### Band gap and effective electron mass of crystals of space group R-3m

What follows are the calculated band gap and effective electron mass of 7 crystals of space group R-3m. The method was LDA, and the program was FLEUR MaX-R8.1. Before these calculations, the structures had already been relaxed with PBEsol.

| crystal | band gap (eV) | electron mass (mₑ) |
|---|---|---|
| BaHgF4 | 2.16 | 0.557 |
| Y2In3N5 | 1.21 | 0.159 |
| RbScSe2 | 1.20 | 0.604 |
| KCoO2 | 0.83 | 1.249 |
| ZnGeN2 | 0.68 | 0.453 |
| GeC | 0.47 | 0.305 |
| TiSn3S8 | 0.36 | 0.591 |

For this set of crystals, the band gap does not track the effective electron mass. The band gap is largest for BaHgF4 (2.16 eV) and smallest for TiSn3S8 (0.36 eV).